We calculate formation energy, bulk modulus and mean nearest-neighbour distance for 10 crystals that contain lanthanum with PET-OMat-S, using UPET, and list them below.

<table>
<tr><th>crystal</th><th>structure</th><th>formation energy (eV/atom)</th><th>bulk modulus (GPa)</th><th>mean nearest-neighbour distance (Å)</th></tr>
<tr><td>LaRu3Pb2</td><td>P6/mmm</td><td>0.223</td><td>120.1</td><td>2.849</td></tr>
<tr><td>La2Ga5In5Co</td><td>I-4m2</td><td>-0.279</td><td>42.5</td><td>2.780</td></tr>
<tr><td>LaZn2SnAs</td><td>P4/nmm</td><td>-0.476</td><td>61.4</td><td>2.759</td></tr>
<tr><td>La4Mn3FeSi4</td><td>I-42m</td><td>-0.524</td><td>25.7</td><td>2.609</td></tr>
<tr><td>LaGdAu4</td><td>F-43m</td><td>-0.555</td><td>87.6</td><td>3.030</td></tr>
<tr><td>La2FeRuSi2</td><td>P-4m2</td><td>-0.663</td><td>59.7</td><td>2.614</td></tr>
<tr><td>LaNiBi</td><td>half-Heusler</td><td>-0.671</td><td>66.4</td><td>2.916</td></tr>
<tr><td>LaMnRuSi2</td><td>I-4m2</td><td>-0.717</td><td>114.7</td><td>2.574</td></tr>
<tr><td>LaYGa4Rh6</td><td>P6/mmm</td><td>-0.782</td><td>141.4</td><td>2.634</td></tr>
<tr><td>LaNdBi2</td><td>R-3m</td><td>-0.985</td><td>47.9</td><td>3.285</td></tr>
</table>

Of all entries, La4Mn3FeSi4 shows the lowest bulk modulus, 25.7 GPa, and LaYGa4Rh6 the highest bulk modulus, 141.4 GPa. Sorted by formation energy, the crystals show no clear pattern in bulk modulus.

The calculations say nothing about whether all these crystals can be made, and some of them are known only on paper.